**Computed minimum optical phonon frequency, lattice parameter c and Poisson's ratio across crystals of space group P6_3/mmc that contain oxygen**

For each of 6 crystals of space group P6_3/mmc that contain oxygen, the table gives the minimum optical phonon frequency, lattice parameter c and Poisson's ratio as calculated with PBEsol in SIESTA.

| crystal | min. optical phonon at Γ (cm⁻¹) | c (Å) | Poisson's ratio |
|---|---|---|---|
| LiTaO2 | 56.9 | 10.4690 | 0.214 |
| NaTaO2 | 60.1 | 11.5835 | 0.218 |
| GaBiO3 | 57.5 | 12.0389 | 0.372 |
| GaInO3 | 83.6 | 12.0532 | 0.319 |
| LuAuO2 | 19.6 | 12.1773 | 0.397 |
| ScInO3 | 67.5 | 12.5450 | 0.331 |

The Poisson's ratio and the lattice parameter c broadly move together: crystals with a higher Poisson's ratio generally have a larger lattice parameter c. GaBiO3 and GaInO3 run against this: GaBiO3 has the higher Poisson's ratio (0.372 against 0.319), yet its lattice parameter c is smaller, 12.0389 Å against 12.0532 Å. LuAuO2 has the highest Poisson's ratio (0.397), while LiTaO2 has the lowest Poisson's ratio (0.214).